### Distance to the site's neighbours and change in volume per atom of point defects in crystals that contain arsenic

This table contains calculated values of distance to the site's neighbours and change in volume per atom for 9 point defects in crystals that contain arsenic. The calculations used r2SCAN and were carried out in VASP.

\begin{tabular}{lrrrr}
\hline
crystal & crystal structure & defect & mean distance to neighbours (Å) & change in volume (\%) \\
\hline
Ti4As3 & I-43d & Si-doped, cell of 28 atoms & 2.62 & -0.4 \\
ZnSnAs2 & I-42d & 12.5\% S & 2.55 & 0.4 \\
K2SnAs2 & Ibam & Sb-doped, cell of 30 atoms & 2.72 & 0.5 \\
In4Sb3As & P-43m & 6.25\% Sn & 2.82 & 0.9 \\
In8As5P3 & P2 & 6.25\% Sn & 2.67 & 1.1 \\
GaCdPd10As2 & Pmmm & 10\% Ag & 2.66 & 1.4 \\
CdAs2 & I4\_122 & 25\% Se & 2.70 & 2.3 \\
In3AsP2 & I4/mmm & 16.7\% Pb & 2.83 & 2.4 \\
AlInSbAs & P3m1 & 25\% Te & 2.90 & 4.3 \\
\hline
\end{tabular}

On the whole, distance to the site's neighbours follows change in volume per atom. Entries with a larger change in volume per atom mostly show a larger distance to the site's neighbours. The tendency does not hold for GaCdPd10As2 with 10% Ag compared with Sb-doped K2SnAs2. Although the change in volume per atom of GaCdPd10As2 with 10% Ag is larger (1.4 % against 0.5 %), its distance to the site's neighbours, 2.66 Å, is smaller than the 2.72 Å of Sb-doped K2SnAs2. Of all entries, AlInSbAs with 25% Te has the largest distance to the site's neighbours, 2.90 Å, and ZnSnAs2 with 12.5% S the smallest, 2.55 Å.